The table lists the formation energy and volume per atom of 14 crystals of space group R3m, calculated with PBE in VASP. The mean atomic mass listed in the table follows from the formula of each crystal rather than from the computed results.

```
crystal      formation energy (eV/atom)  mean atomic mass (u)  volume per atom (Å³)
Zn3HgTe4                         −0.372                 113.4                 31.26
Dy13Mg7Co4                       −0.140                 104.9                 25.17
BaHfSiCl                         −0.721                  94.8                 27.04
Sn4Se7S                          −0.332                  88.3                 27.71
Ga3In2As5                        −0.277                  81.3                 26.10
GaInSbN                           0.141                  80.1                 22.49
Cd6PbS7                          −0.584                  79.0                 27.35
Ga4InAs5                         −0.307                  76.8                 24.91
BaSnS3                           −0.674                  70.4                 26.63
MgSnSeS                          −0.814                  63.5                 23.15
In2B2SbAsN2                       0.052                  59.5                 16.56
Cd3NiCuP10                       −0.124                  51.3                 19.52
Co2NiIrSi8                       −0.448                  49.5                 13.62
Si3Ge2                            0.022                  45.9                 21.60
```

At the upper end of the range of volume per atom lies Zn3HgTe4 with 31.26 Å³. At the lower end lies Co2NiIrSi8 with 13.62 Å³. The mean atomic mass and the volume per atom largely increase together: the larger the volume per atom, the higher the mean atomic mass in most cases. One deviation is found for Cd6PbS7 and Dy13Mg7Co4. The volume per atom is 27.35 Å³ for Cd6PbS7 and 25.17 Å³ for Dy13Mg7Co4, while the mean atomic mass is 79.0 u and 104.9 u, so the mean atomic mass of Cd6PbS7 is lower despite its larger volume per atom. Although the volume per atom is almost equal for Dy13Mg7Co4 and Ga4InAs5, at 25.17 Å³ and 24.91 Å³, the mean atomic mass differs markedly: 104.9 u for Dy13Mg7Co4 against 76.8 u for Ga4InAs5.